Point defects in crystals that contain gallium: calculated maximum shift of a host atom, outward shift of the neighbours and defect formation energy

We calculated the maximum shift of a host atom, outward shift of the neighbours and defect formation energy of 9 point defects in crystals that contain gallium using PBEsol as implemented in VASP, and the results are collected in the following table.

| crystal | crystal structure | defect | max. shift of a host atom (Å) | mean outward shift of neighbours (Å) | defect formation energy (eV) |
|---|---|---|---|---|---|
| Ga2Rh5As | Pbam | Rh vacancy (next to 2 As, 4 Ga and 8 Rh), cell of 31 atoms | 0.105 | -0.03 | 1.259 |
| Al2Ga2PN3 | P3m1 | N-on-P antisite, cell of 32 atoms | 0.218 | -0.21 | -2.312 |
| GaAlP2 | R3m | Ga-on-P antisite (next to 1 Al and 3 Ga), cell of 28 atoms | 0.120 | 0.08 | 2.980 |
| Ga2PN | P3m1 | N vacancy, cell of 35 atoms | 0.825 | -0.08 | 1.721 |
| GaAlSb2 | Cm | Al-on-Sb antisite (next to 1 Al and 3 Ga), −1% biaxial strain in the (11-20) plane, cell of 32 atoms | 0.155 | -0.13 | 1.743 |
| GaIn4Sb3As2 | R3m | In-on-As antisite (site 2 of 2), cell of 30 atoms | 0.098 | 0.08 | 1.577 |
| Al2GaB3N6 | Cm | B vacancy (site 2 of 3), cell of 35 atoms | 0.376 | 0.33 | 6.447 |
| Ga2CdO4 | spinel | Ga-on-Cd antisite, cell of 28 atoms | 0.204 | -0.20 | -0.628 |
| AlGaO3 | Cm | Ga vacancy (6-fold site), cell of 29 atoms | 0.323 | 0.16 | 9.558 |

Among the crystals in the table, the B vacancy in Al2GaB3N6 has the largest outward shift of the neighbours (0.33 Å), whereas the N-on-P antisite in Al2Ga2PN3 has the smallest (-0.21 Å). A larger outward shift of the neighbours is mostly found in crystals whose defect formation energy is also higher. This trend does not hold for every pair, however. Of the Al-on-Sb antisite in GaAlSb2 and the Rh vacancy in Ga2Rh5As, the Al-on-Sb antisite in GaAlSb2 has the higher defect formation energy (1.743 eV against 1.259 eV), yet its outward shift of the neighbours (-0.13 Å) is smaller than that of the Rh vacancy in Ga2Rh5As (-0.03 Å).

Defect energies are for neutral defects and for atoms exchanged with the pure elements.